Here we collect the volume per atom and density of 10 crystals of space group P-6m2 that contain ruthenium. The values come from calculations with PBE, run in the unnamed plane-wave code.

| crystal | volume per atom (Å³) | density (g/cm³) |
|---|---|---|
| CoRu5 | 13.4 | 11.7 |
| IrRu5 | 13.9 | 13.9 |
| Co2Ru3 | 12.7 | 11.0 |
| Co3Ru2 | 12.2 | 10.3 |
| Ir2Ru3 | 14.1 | 16.2 |
| AlRu7 | 13.8 | 11.0 |
| Ru3B2 | 11.2 | 9.7 |
| Ta5Ru | 17.8 | 15.6 |
| CoRu3 | 13.2 | 11.4 |
| Ir3Ru2 | 14.3 | 18.1 |

The density tends to follow the volume per atom. When the volume per atom is larger, the density is mostly higher. AlRu7 and CoRu3 go against this trend. AlRu7 has the larger volume per atom of the two, 13.8 Å³ against 13.2 Å³. Yet its density is lower: 11.0 g/cm³ against 11.4 g/cm³. Density is the mean atomic mass divided by the volume per atom. With mass in u and volume in Å³, the quotient times 1.6605 gives g/cm³. In this table, the volume per atom of Ta5Ru is the largest, at 17.8 Å³. That of Ru3B2 is the smallest, at 11.2 Å³. PBE typically overestimates volumes a little. As a result, densities are slightly low.